# Computed values of density of states near the Fermi level, distance to the site's neighbours and change in volume per atom for point defects in crystals that contain strontium

This table records the density of states near the Fermi level, distance to the site's neighbours and change in volume per atom calculated for 14 point defects in crystals that contain strontium. VASP was used with PBEsol throughout.

\begin{tabular}{lrrrrr}
\hline
crystal & crystal structure & defect & DOS within 0.4 eV of the Fermi level (states/eV per atom) & mean distance to neighbours (Å) & change in volume (\%) \\
\hline
SrAuSi3 & I4mm & As-doped, cell of 25 atoms & 0.267 & 2.63 & 1.3 \\
Sr2Sc2As2C & P-6m2 & N-doped, cell of 28 atoms & 0.379 & 2.26 & -0.9 \\
SrCuP & P6\_3/mmc & Pb-doped, cell of 24 atoms & 0.209 & 2.67 & 4.8 \\
SrLi2 & cubic Laves & La-doped, cell of 48 atoms & 0.833 & 3.72 & -1.8 \\
SrPd3O4 & Pm-3n & F-doped, cell of 32 atoms & 0.250 & 2.16 & 1.3 \\
SrHfNi2Bi2 & R3m & 12.5\% Al & 0.360 & 2.75 & 4.0 \\
SrCuSb & P6\_3/mmc & 25\% Lu & 0.333 & 3.03 & -5.4 \\
SrAl4 & I4/mmm & 5\% Ge & 0.321 & 2.63 & -0.3 \\
Sr3Ca3Hg4 & Amm2 & 25\% Al & 0.916 & 3.31 & -0.2 \\
SrInCdSb2 & P3m1 & 8.33\% Sn & 0.271 & 2.91 & -0.3 \\
SrNb3O6 & R3m & Ba-doped, cell of 70 atoms & 0.431 & 2.67 & 0.4 \\
SrHfB2C2 & P-3m1 & O-doped, cell of 24 atoms & 0.220 & 1.99 & 4.6 \\
SrAl2 & cubic Laves & 6.25\% Ba & 0.505 & 3.46 & 0.4 \\
SrZn13 & Fm-3c & Ga-doped, cell of 28 atoms & 0.196 & 2.63 & 0.8 \\
\hline
\end{tabular}

In most cases, a larger distance to the site's neighbours went with a higher density of states near the Fermi level. The tendency did not hold for Pb-doped SrCuP and N-doped Sr2Sc2As2C. Pb-doped SrCuP had a distance to the site's neighbours of 2.67 Å and a density of states near the Fermi level of 0.209 states/eV per atom, while N-doped Sr2Sc2As2C had 2.26 Å and 0.379 states/eV per atom, so the larger distance to the site's neighbours came with the lower density of states near the Fermi level. No crystal in the table had a density of states near the Fermi level above that of Sr3Ca3Hg4 with 25% Al, which was 0.916 states/eV per atom, or below that of Ga-doped SrZn13, which was 0.196 states/eV per atom.